For 12 films that contain hafnium, the minimum direct gap, mean nearest-neighbour distance and surface energy were calculated with PBE, using VASP. The results are given in the table below.

```
crystal,crystal structure,film,minimum direct gap (eV),mean nearest-neighbour distance (Å),surface energy (J/m²)
HfTiO4(010),P2_1/m,3.6 Å,3.92,1.8748,0.426
ZrHfO4(100),Pmmn,7.2 Å,3.65,2.0202,0.908
HfSiO4(100),I-4m2,5.6 Å,3.52,1.7733,0.692
HfGeO4(100),I-4m2,3.9 Å,3.27,1.8785,0.723
HfO2(001),rutile,8.1 Å,3.23,2.0028,1.982
Ba2HfO4(001),I4/mmm,20.3 Å,2.81,2.2848,0.480
HfCdO3(001),C2/m,7.1 Å,2.69,2.0479,0.806
HfPbS3(010),Pnma,3.8 Å,2.34,2.4500,0.264
Hf2SN2(11-20),P6_3/mmc,5.4 Å,1.56,2.1534,1.329
HfSnS4(110),Imma,5.2 Å,1.24,2.4113,0.328
HfC(110),zinc blende,3.6 Å,0.66,2.0636,1.911
HfTiS4(010),Pc,11.9 Å,0.46,2.3980,0.341
```

The largest minimum direct gap in the table belongs to HfTiO4(010), at 3.92 eV, and the smallest to HfTiS4(010), at 0.46 eV. The mean nearest-neighbour distance broadly runs against the minimum direct gap: where the minimum direct gap is larger, the mean nearest-neighbour distance is mostly smaller. The tendency does not hold for every pair. For HfPbS3(010), the minimum direct gap is larger than for HfC(110) (2.34 eV and 0.66 eV), but the mean nearest-neighbour distance is larger (2.4500 Å and 2.0636 Å). The mean minimum direct gap is 3.30 eV for the 7 crystals that contain oxygen and 1.25 eV for the others.